# Results on band gap and electron affinity for films that contain tellurium

This report covers 10 films that contain tellurium. Their band gap and electron affinity were obtained from PBEsol calculations carried out in VASP and are given in the following table.

```
crystal            crystal structure    film  band gap (eV)  electron affinity (eV)
TeO2(010)                 P2_12_12_1   4.9 Å          2.995                   2.655
Sn2Sb2Te4Se(010)                  Cm  12.2 Å          0.314                   4.095
ZnCd3HgTe5(010)                   Cm   4.5 Å          1.850                   3.442
Cd4HgTe5(11-20)                  R3m   9.2 Å          1.199                   3.996
InTlTe2(101)                  I4/mcm  10.8 Å          0.554                   4.132
MgCd3Te4(11-20)                  R3m  11.5 Å          1.530                   3.848
MgZnCd3Te5(11-20)                R3m   6.8 Å          1.702                   3.635
MgZnTe2(11-20)                  P3m1   6.6 Å          2.197                   3.406
CdTe(10-10)                   P3_121   9.1 Å          0.594                   4.419
KAg2SbTe4(100)                 I-42m  11.0 Å          0.480                   4.243
```

Of the crystals in the table, TeO2(010) has the largest band gap, at 2.995 eV, and Sn2Sb2Te4Se(010) the smallest, at 0.314 eV. In general, the larger the band gap, the smaller the electron affinity, with some exceptions. This does not hold for CdTe(10-10) and Sn2Sb2Te4Se(010). The band gap is 0.594 eV for CdTe(10-10) and 0.314 eV for Sn2Sb2Te4Se(010), while the electron affinity is 4.419 eV and 4.095 eV, so the electron affinity of CdTe(10-10) is larger. Taking separately the 3 crystals that contain zinc, one obtains a mean band gap of 1.916 eV. The other crystals give a mean of 1.095 eV.